This section treats 10 films with (010) faces that contain oxygen. The table gives their ionisation energy, electron affinity and mean nearest-neighbour distance, each computed with LDA in SIESTA 5.4.2.

| crystal | crystal structure | film | ionisation energy (eV) | electron affinity (eV) | mean nearest-neighbour distance (Å) |
|---|---|---|---|---|---|
| K2SCl2O5(010) | – | 11 Å, S at the surface | 6.32 | 3.00 | 1.788 |
| TaVO5(010) | P2_1/m | 9.3 Å | 6.46 | 5.48 | 1.789 |
| SnSiO4(010) | Cmmm | 12.9 Å | 7.59 | 6.20 | 1.841 |
| SrW2O6(010) | C2/m | 8.8 Å | 5.97 | 4.50 | 1.914 |
| GeSnO4(010) | Cmmm | 10.0 Å | 7.35 | 6.62 | 1.935 |
| Zr2TiO6(010) | – | 8 Å, Ti at the surface | 5.14 | 2.77 | 1.943 |
| ZrHfO4(010) | Pc | 5.0 Å | 7.38 | 3.94 | 1.991 |
| Zr2HfO6(010) | – | 8 Å, Hf at the surface | 4.01 | 1.69 | 1.998 |
| HfO2(010) | P2_1/c | 10.4 Å | 3.71 | 1.53 | 2.007 |
| K2PdO2(010) | Immm | 10.5 Å | 2.10 | 1.60 | 2.199 |

For the mean nearest-neighbour distance, K2PdO2(010) marks the upper end of the table at 2.199 Å, and K2SCl2O5(010) marks the lower end at 1.788 Å. The electron affinity and the mean nearest-neighbour distance largely run against each other: where the electron affinity is larger, the mean nearest-neighbour distance is usually smaller. GeSnO4(010) and K2SCl2O5(010) depart from the trend. With an electron affinity of 6.62 eV, GeSnO4(010) exceeds K2SCl2O5(010) (3.00 eV), yet the mean nearest-neighbour distance of GeSnO4(010), 1.935 Å, is larger than that of K2SCl2O5(010), 1.788 Å.